The table below lists distance to the site's neighbours, change in volume per atom and substitution energy for 8 arsenic-doped crystals. These are calculated values, obtained with LDA using VASP.

| crystal | crystal structure | defect | mean distance to neighbours (Å) | change in volume (%) | substitution energy (eV) |
|---|---|---|---|---|---|
| SiO2 | P4_2/mnm | As-doped, cell of 24 atoms | 1.92 | 4.6 | 7.0 |
| Al5BP2N4 | P3m1 | As-doped, cell of 48 atoms | 2.06 | 0.9 | 0.7 |
| AlN | wurtzite | As-doped, cell of 36 atoms | 2.24 | 4.8 | 5.8 |
| Si3Ge5 | P3m1 | As-doped, cell of 32 atoms | 2.46 | 0.4 | 0.4 |
| HfSiC2 | R3m | As-doped, cell of 28 atoms | 2.50 | 3.7 | −0.5 |
| Hg3Te2Se | P3m1 | As-doped, cell of 24 atoms | 2.55 | −0.8 | 0.9 |
| AgAu2Sn | P-6m2 | As-doped, cell of 32 atoms | 2.64 | −1.1 | 0.6 |
| InAg6Sn | P4/mmm | As-doped, +3% biaxial strain in the (001) plane, cell of 32 atoms | 2.90 | −0.7 | 0.4 |

In most cases, a crystal whose distance to the site's neighbours is larger has a change in volume per atom that is smaller. As-doped AlN and As-doped SiO2 are a case where the trend breaks. Although As-doped AlN has the larger distance to the site's neighbours, at 2.24 Å versus 1.92 Å, its change in volume per atom is larger, at 4.8 % versus 4.6 %.

Atoms are exchanged with the pure elements in these defect energies, and all defects are neutral.